Data set: densities of crystals of space group P6_3/mmc

We calculate the densities of 9 crystals of space group P6_3/mmc with PBE+D3(BJ), running the unnamed code, and collect the results in this table. The mean atomic mass column needs only the formula of each crystal, not a calculation.

| crystal | mean atomic mass (u) | density (g/cm³) |
|---|---|---|
| Re | 186.2 | 21.1 |
| Rh | 102.9 | 12.5 |
| MoTe2 | 117.0 | 8.0 |
| In | 114.8 | 7.3 |
| MoSe2 | 84.6 | 7.1 |
| MoS2 | 53.4 | 5.1 |
| Al2O3 | 20.4 | 3.3 |
| Sr | 87.6 | 2.8 |
| BN | 12.4 | 2.3 |

The data show a tendency for the density to follow the mean atomic mass, so crystals with a higher mean atomic mass mostly show a higher density. The tendency does not hold for Sr and MoS2. Although Sr has a higher mean atomic mass (87.6 u, against 53.4 u for MoS2), its density of 2.8 g/cm³ is lower than the 5.1 g/cm³ of MoS2. Although its atoms are heavier, Sr is less dense than MoS2, because each atom takes up more room: 52.3 Å³ against 17.3 Å³. At 21.1 g/cm³, the density of Re is the highest in the table. BN sits at the other end with 2.3 g/cm³.